### Sheets that contain bismuth: mean nearest-neighbour distance and layer spacing

The table below gives the mean nearest-neighbour distance and layer spacing of 8 sheets that contain bismuth, as calculated with PBE+D4 in VASP 6.6.1.

| crystal | form | mean nearest-neighbour distance (Å) | layer spacing (Å) |
|---|---|---|---|
| Bi2Se3 | turned 180°, Se over Bi | 2.90 | 9.668 |
| Bi2Te2Se | 3 layers | 3.05 | 9.945 |
| Bi2Se2S | turned 180°, Se over Bi | 2.87 | 9.535 |
| BiSbSe3 | turned 180°, Se over Se | 2.86 | 10.523 |
| BiTeI | 3 layers | 3.11 | 6.866 |
| AlBiS3 | 3 layers | 2.42 | 9.388 |
| Bi2Te3 | 3 layers | 3.10 | 10.147 |
| BiClO | 2 layers | 2.57 | 7.450 |

For the crystals listed, knowledge of the mean nearest-neighbour distance gives little indication of the layer spacing.